Crystals that contain strontium and their maximum atomic spin moment and density of states near the Fermi level

For 7 crystals that contain strontium we calculated the maximum atomic spin moment and density of states near the Fermi level with vdW-DF-cx in SIESTA 5.4.2, and the table collects those values. The structures weren't relaxed again. They had been relaxed with PBE before. The mean atomic mass column is just worked out from the formula of each crystal.

| crystal | structure | mean atomic mass (u) | max. spin moment of an atom (μB) | DOS within 0.2 eV of the Fermi level (states/eV per atom) |
|---|---|---|---|---|
| Sr2RuSnO6 | I4/m | 49.10 | 1.3 | 0.450 |
| SrRuO3 | Imma | 47.34 | 1.2 | 0.503 |
| SrRuO3 | cubic perovskite | 47.34 | 1.1 | 0.565 |
| SrRuO3 | I4/mcm | 47.34 | 1.1 | 0.585 |
| SrRu2PbO6 | I-42m | 59.30 | 1.0 | 0.611 |
| SrHfTi2O6 | R32 | 45.78 | 0.6 | 0.403 |
| SrCo2As2 | I4/mmm | 71.07 | 0.5 | 0.719 |

So density of states near the Fermi level and mean atomic mass tend to rise together, and a higher density of states near the Fermi level generally means a higher mean atomic mass. Against the trend, SrRuO3 (cubic perovskite) has a higher density of states near the Fermi level than Sr2RuSnO6, 0.565 states/eV per atom against 0.450 states/eV per atom, and a mean atomic mass that is lower, 47.34 u against 49.10 u. Among these crystals, SrCo2As2 has the highest density of states near the Fermi level, 0.719 states/eV per atom, while SrHfTi2O6 has the lowest, 0.403 states/eV per atom.